The density and mean nearest-neighbour distance of crystals of space group Cmme

Listed below are 10 crystals of space group Cmme together with their density and mean nearest-neighbour distance, as calculated in VASP at the PBEsol level. Bear in mind that the mean atomic mass is a property of the formula alone and not an output of the calculations.

\begin{tabular}{lrrr}
\hline
crystal & density (g/cm³) & mean nearest-neighbour distance (Å) & mean atomic mass (u) \\
\hline
InCuO & 6.322 & 1.99 & 64.8 \\
Y3TaO7 & 6.653 & 2.13 & 50.9 \\
Ti3TaZn2Si2 & 7.282 & 2.71 & 63.9 \\
MnFe & 8.612 & 2.38 & 55.4 \\
CrMo & 9.185 & 2.48 & 74.0 \\
Cu3Rh & 9.968 & 2.47 & 73.4 \\
AgMo & 10.574 & 2.67 & 101.9 \\
TaWMo4 & 13.165 & 2.71 & 124.8 \\
TiAlW4 & 14.429 & 2.70 & 135.0 \\
TaNbW4 & 17.210 & 2.73 & 168.2 \\
\hline
\end{tabular}

Of the crystals listed, TaNbW4 has the largest mean nearest-neighbour distance (2.73 Å) and InCuO the smallest (1.99 Å). There is a tendency, rather than a strict rule, for a higher density to accompany a larger mean nearest-neighbour distance. One case running against this is Cu3Rh, whose density (9.968 g/cm³) exceeds that of Ti3TaZn2Si2 (7.282 g/cm³) while its mean nearest-neighbour distance (2.47 Å) is smaller than that of Ti3TaZn2Si2 (2.71 Å).